Band gap, density and mean nearest-neighbour distance in crystals of three elements

For this comparison I took 15 crystals of three elements and calculated their band gap, density and mean nearest-neighbour distance with r2SCAN+rVV10, using the unnamed plane-wave code. Unlike the other values, the mean atomic mass comes straight from the chemical formula.

<table>
<tr><th>crystal</th><th>structure</th><th>band gap (eV)</th><th>density (g/cm³)</th><th>mean nearest-neighbour distance (Å)</th><th>mean atomic mass (u)</th></tr>
<tr><td>MnH2O2</td><td>C2/m</td><td>1.61</td><td>3.414</td><td>1.21</td><td>18</td></tr>
<tr><td>HfSi5C6</td><td>P3m1</td><td>1.29</td><td>4.848</td><td>1.91</td><td>33</td></tr>
<tr><td>TiNi6Si4</td><td>P-6m2</td><td>0.00</td><td>6.641</td><td>2.27</td><td>47</td></tr>
<tr><td>HfGeO4</td><td>P-6m2</td><td>4.96</td><td>3.478</td><td>1.78</td><td>53</td></tr>
<tr><td>BaZrO3</td><td>cubic perovskite</td><td>3.74</td><td>6.228</td><td>2.27</td><td>55</td></tr>
<tr><td>Si5GeSn2</td><td>P3m1</td><td>0.00</td><td>3.954</td><td>2.42</td><td>56</td></tr>
<tr><td>Ti3Cu2Mo</td><td>P4/mmm</td><td>0.00</td><td>6.919</td><td>2.65</td><td>61</td></tr>
<tr><td>CaHfN2</td><td>I4_1/amd</td><td>0.46</td><td>8.011</td><td>2.22</td><td>62</td></tr>
<tr><td>Ge2SeS</td><td>R-3m</td><td>0.00</td><td>5.167</td><td>2.72</td><td>64</td></tr>
<tr><td>LuTaO4</td><td>Pc</td><td>4.17</td><td>9.704</td><td>1.95</td><td>70</td></tr>
<tr><td>Ti2Te2C</td><td>I4/mmm</td><td>0.00</td><td>5.336</td><td>2.38</td><td>73</td></tr>
<tr><td>NiPdGe</td><td>P4/nmm</td><td>0.00</td><td>9.863</td><td>2.38</td><td>79</td></tr>
<tr><td>OsAsS</td><td>P2_1/c</td><td>1.30</td><td>10.110</td><td>2.34</td><td>99</td></tr>
<tr><td>ZnPbSe2</td><td>P6_3mc</td><td>0.85</td><td>6.667</td><td>2.56</td><td>108</td></tr>
<tr><td>SiPb3C2</td><td>P3m1</td><td>0.00</td><td>9.181</td><td>2.20</td><td>112</td></tr>
</table>

The 4 crystals that contain oxygen have a mean band gap of 3.62 eV, the others one of 0.35 eV. I see a general tendency for the mean nearest-neighbour distance to be smaller when the band gap is larger. It is a tendency, not a law. The tendency does not hold for ZnPbSe2 compared with TiNi6Si4. Although the band gap of ZnPbSe2 is larger (0.85 eV against 0.00 eV), its mean nearest-neighbour distance, 2.56 Å, is larger than the 2.27 Å of TiNi6Si4.